### Crystals that contain oxygen compared by formation energy and density

The table lists formation energy and density for 8 crystals that contain oxygen, calculated at the MACE-MPA-0 level with MACE. The mean atomic mass requires no calculation beyond the formula.

```
crystal,formation energy (eV/atom),mean atomic mass (u),density (g/cm³)
Zr3NbO8 (P-4m2),-3.2338,41.2,5.946
ZrGe2O6 (C222),-2.2398,36.9,3.083
LaLu3Al4O12 (Im-3m),-3.3314,48.2,7.910
TiSi3O8 (Cmmm),-2.8386,21.7,4.174
CsLuTi2O6 (P4/mmm),-2.9524,50.0,6.748
Ta3NbO10 (Cm),-2.9581,56.8,6.614
Sr2TiSnO6 (Pmm2),-2.8088,43.8,5.538
ZrTeO5 (Amm2),-1.9606,42.7,4.708
```

The density ranges from 3.083 g/cm³ for ZrGe2O6 to 7.910 g/cm³ for LaLu3Al4O12. Crystals with a higher density mostly have a higher mean atomic mass as well.

One departure: LaLu3Al4O12 exceeds Ta3NbO10 in density (7.910 g/cm³ against 6.614 g/cm³), while its mean atomic mass of 48.2 u is lower than the 56.8 u of Ta3NbO10. Ta3NbO10 is less dense than LaLu3Al4O12 despite its heavier atoms, because they take up more room (14.270 Å³ against 10.115 Å³ per atom). Averaged over the 3 crystals that contain zirconium, the density is 4.579 g/cm³. The remaining crystals average 6.197 g/cm³.